**Minimum direct gap, ionisation energy and electron affinity calculated for films with (001) faces**

The table below lists the minimum direct gap, ionisation energy and electron affinity of 11 films with (001) faces, all calculated with LDA in SIESTA 5.4.2. The crystal structures had been relaxed beforehand with another method, PBE.

```
crystal	crystal structure	film	minimum direct gap (eV)	ionisation energy (eV)	electron affinity (eV)
Na2InCuP2(001)	–	7 Å, Na at the surface	0.17	2.1	2.0
Sc2InN3(001)	Immm	14.5 Å	0.31	3.7	3.4
Nb3N5(001)	Cmcm	5.2 Å	0.38	5.5	5.2
SiGe4(001)	C2/m	11.0 Å, H-capped	1.15	4.8	3.7
Ag2SO4(001)	Fddd	9.2 Å	1.42	6.6	5.2
NaBiSe2(001)	Fd-3m	12.1 Å	1.65	5.2	3.7
CaSnO3(001)	Pnma	5.6 Å	1.80	5.4	3.6
ZrSO(001)	P2_13	11.5 Å	1.91	5.0	3.2
Ga2Ge2O7(001)	C2/c	4.6 Å	2.60	7.1	4.5
ScAlO3(001)	Pnma	9.9 Å	3.49	6.6	3.2
ZrSiO4(001)	I4_1/a	8.0 Å	4.00	7.7	3.7
```

The highest ionisation energy in the table belongs to ZrSiO4(001) (7.7 eV), the lowest to Na2InCuP2(001) (2.1 eV). A higher ionisation energy mostly goes together with a larger minimum direct gap in this table, although some crystals depart from this. One departure from the rule is found in Nb3N5(001), whose ionisation energy of 5.5 eV is higher than the 5.0 eV of ZrSO(001), while its minimum direct gap of 0.38 eV is smaller than the 1.91 eV of ZrSO(001). The 6 crystals that contain oxygen have a mean ionisation energy of 6.4 eV, the others one of 4.3 eV.